The table gives minimum direct gap and electron affinity of 11 films that contain nitrogen. These are calculated values, obtained with PBEsol in GPAW. The crystal structures were relaxed beforehand with r2SCAN.

```
crystal        crystal structure    film  minimum direct gap (eV)  electron affinity (eV)
CaCN2(11-20)                R-3m   7.4 Å                      3.2                     1.6
Si2N2O(010)               Cmc2_1   5.5 Å                      3.0                     3.2
NaNO2(100)                  Imm2   3.5 Å                      3.0                     2.9
AlN(110)             zinc blende   7.8 Å                      2.7                     3.1
TaNO(001)                   C2/m  19.2 Å                      1.8                     4.6
NaTaN2(11-20)               R-3m   6.2 Å                      1.5                     2.5
Al3SbPN(010)                  Cm   7.3 Å                      1.1                     3.8
InAlN2(11-20)               P3m1   8.3 Å                      0.8                     4.5
In2AsN(100)               Pmn2_1   7.8 Å                      0.8                     4.3
Si2GeN4(010)              P2_1/m   4.4 Å                      0.7                     5.1
Ga2AsN(11-20)               P3m1   7.1 Å                      0.7                     4.3
```

In most cases, a larger electron affinity goes with a smaller minimum direct gap. An exception: Si2N2O(010) has a larger electron affinity than NaTaN2(11-20) (3.2 eV, 2.5 eV), but a larger minimum direct gap (3.0 eV, 1.5 eV). The 3 crystals that contain oxygen have a mean minimum direct gap of 2.6 eV. The others average 1.4 eV.